The table below lists the effective electron mass, formation energy and effective hole mass of 10 crystals that contain germanium, calculated with r2SCAN in GPAW. The mean atomic mass listed in the table follows from the composition and requires no calculation.

```
crystal        structure  electron mass (mₑ)  formation energy (eV/atom)  mean atomic mass (u)  hole mass (mₑ)
Si5Ge2SnC4            R3               0.365                        0.26                  37.7            0.40
Si9GeSn2            Fmm2               0.194                        0.18                  46.9            0.24
Ge2PbTe2Se            Cm               0.459                       -0.23                 114.4            0.25
ZnGeP2             I-42d               0.358                       -0.30                  50.0            0.21
MgGeAsP              P-4               0.655                       -0.38                  50.7            0.25
MnCu2GeS4         Pmn2_1               1.160                       -0.61                  47.9            0.46
GeSn3O8             Pmmm               0.220                       -1.82                  46.4            1.57
BaGe2O5              P-1               0.332                       -2.15                  45.3            2.53
TiSi2Ge4SnO16       Pmm2               1.325                       -2.20                  32.1            1.41
HfSi2GeO8           P3m1               0.624                       -2.68                  36.3            1.74
```

Among the crystals considered, Si5Ge2SnC4 has the highest formation energy (0.26 eV/atom) and HfSi2GeO8 the lowest (-2.68 eV/atom). For most of the crystals, a higher formation energy goes together with a smaller effective hole mass. One departure from the trend involves Si5Ge2SnC4 and ZnGeP2: Si5Ge2SnC4 has the higher formation energy of the two (0.26 eV/atom versus -0.30 eV/atom) but the larger effective hole mass (0.40 mₑ versus 0.21 mₑ). Those 4 crystals that contain oxygen show a mean formation energy of -2.21 eV/atom, whereas the others show -0.18 eV/atom.